# Computed substitution energy, distance to the site's neighbours and change in volume per atom of selected iron-doped crystals that contain silicon

Table contents: substitution energy, distance to the site's neighbours and change in volume per atom of 9 iron-doped crystals that contain silicon, from r2SCAN+rVV10 calculations performed with the unnamed code.

\begin{tabular}{lrrrrr}
\hline
crystal & crystal structure & defect & substitution energy (eV) & mean distance to neighbours (Å) & change in volume (\%) \\
\hline
PtSi & Pnma & Fe-doped, cell of 32 atoms & 0.643 & 2.57 & -1.605 \\
BaSi2 & Pnma & Fe-doped, cell of 48 atoms & 2.746 & 2.43 & -0.128 \\
ZrNi2Si2 & I4/mmm & Fe-doped, cell of 25 atoms & 0.947 & 2.24 & -0.126 \\
TiCoSi & P-62m & Fe-doped, cell of 27 atoms & 0.510 & 2.60 & 0.080 \\
Co4RuSi10 & Immm & Fe-doped, cell of 30 atoms & 0.896 & 2.32 & 0.108 \\
SiC & P6\_3mc & Fe-doped, cell of 48 atoms & 3.883 & 1.90 & 0.153 \\
CoSi & P2\_13 & Fe-doped, cell of 32 atoms & 1.558 & 2.53 & 0.828 \\
In2Si2O7 & C2/m & Fe-doped, cell of 44 atoms & 6.308 & 1.79 & 1.065 \\
YScSi2O7 & C2 & Fe-doped, cell of 33 atoms & 6.239 & 1.77 & 1.209 \\
\hline
\end{tabular}

The data show a general trend of distance to the site's neighbours falling with increasing substitution energy. Fe-doped BaSi2 deviates from this trend: its substitution energy (2.746 eV) exceeds that of Fe-doped ZrNi2Si2 (0.947 eV), yet its distance to the site's neighbours (2.43 Å) is larger than that of Fe-doped ZrNi2Si2 (2.24 Å). The substitution energy of Fe-doped In2Si2O7, 6.308 eV, is the maximum of the set. The minimum, 0.510 eV, belongs to Fe-doped TiCoSi. Mean substitution energy: 0.988 eV for the 3 crystals that contain cobalt, 3.461 eV for the rest.

All defects are neutral, and their energies refer to exchange of atoms with the pure elements.